## Table of effective hole mass, density and minimum direct gap for crystals that contain tin

The following table reports calculated effective hole mass, density and minimum direct gap for 16 crystals that contain tin. The calculations were made with r2SCAN, and the unnamed code was used throughout. The column of mean atomic mass is derived from the chemical formulae rather than from the calculations.

| crystal | structure | hole mass (mₑ) | mean atomic mass (u) | density (g/cm³) | minimum direct gap (eV) |
|---|---|---|---|---|---|
| SiGeSnO6 | P1 | 3.742 | 35.0 | 4.05 | 3.83 |
| Hf3SnO8 | Immm | 1.910 | 65.2 | 8.68 | 3.41 |
| SiGe2SnO8 | Immm | 1.374 | 35.0 | 6.03 | 2.88 |
| Si3SnO8 | C2/m | 1.337 | 27.6 | 5.23 | 4.32 |
| Si5SnN8 | Pm | 1.219 | 26.5 | 3.90 | 3.71 |
| MgSn3O4 | Cm | 1.177 | 55.6 | 5.33 | 1.41 |
| SnP2H5CI3 | Amm2 | 0.790 | 48.2 | 3.06 | 1.61 |
| TiSnPb2O6 | Fm-3m | 0.568 | 67.7 | 8.75 | 3.11 |
| BaSnS2 | P2_1/c | 0.510 | 80.0 | 4.48 | 2.08 |
| Hf3SnS8 | P2 | 0.406 | 75.9 | 5.71 | 0.83 |
| Cd2SiSnP4 | I-4 | 0.319 | 61.9 | 4.41 | 1.58 |
| Ca3SnSe4 | Pmmm | 0.262 | 69.4 | 4.32 | 1.64 |
| Ag2SnSeS2 | Cmc2_1 | 0.242 | 79.6 | 5.16 | 0.46 |
| MgSn2Pb3Te6 | C2/m | 0.127 | 137.4 | 6.99 | 0.82 |
| Si3Ge4Sn | P-4m2 | 0.125 | 61.7 | 4.46 | 0.49 |
| MgSnPb2Te4 | P2/m | 0.066 | 133.5 | 6.90 | 0.61 |

Crystals with a larger minimum direct gap tend, on the whole, to have a larger effective hole mass as well. Compare BaSnS2 and MgSn3O4: the minimum direct gap is larger for BaSnS2 (2.08 eV against 1.41 eV), whereas the effective hole mass of BaSnS2 is smaller (0.510 mₑ against 1.177 mₑ). This does not follow the tendency. The largest effective hole mass in the table belongs to SiGeSnO6 (3.742 mₑ). The smallest is that of MgSnPb2Te4 (0.066 mₑ). Of the crystals listed, 6 contain oxygen. Their mean effective hole mass is 1.685 mₑ, compared with 0.407 mₑ for the others.